Each row of the table is one of 6 films with (10-10) faces, and the columns give the minimum direct gap, ionisation energy and electron affinity. These numbers were not measured but calculated, with MS2 in VASP. The crystal structures used here were relaxed beforehand with a different method, PBEsol.

| crystal | crystal structure | film | minimum direct gap (eV) | ionisation energy (eV) | electron affinity (eV) |
|---|---|---|---|---|---|
| Cd3Se2S(10-10) | – | 11 Å, S at the surface | 1.6 | 5.992 | 4.4 |
| CdSe(10-10) | – | 11 Å, Se at the surface | 1.5 | 5.820 | 4.4 |
| SiC(10-10) | P6_3mc | 10.7 Å, H-capped | 2.9 | 5.291 | 2.4 |
| Cd3TeSe2(10-10) | – | 11 Å, Te at the surface | 1.0 | 5.189 | 4.2 |
| AlSb(10-10) | wurtzite | 11.3 Å | 1.3 | 5.094 | 3.8 |
| ScAlN2(10-10) | R-3m | 5.3 Å | 0.6 | 4.477 | 4.0 |

Comparing any two crystals in the table, the one with the higher ionisation energy will usually have the larger minimum direct gap too. This is a general pattern rather than a rule without exceptions. We can see an exception when we compare Cd3Se2S(10-10) with SiC(10-10). Cd3Se2S(10-10) has the higher ionisation energy (5.992 eV against 5.291 eV), and yet its minimum direct gap of 1.6 eV is smaller than the 2.9 eV of SiC(10-10). The crystal with the largest minimum direct gap is SiC(10-10) (2.9 eV), and the one with the smallest minimum direct gap is ScAlN2(10-10) (0.6 eV).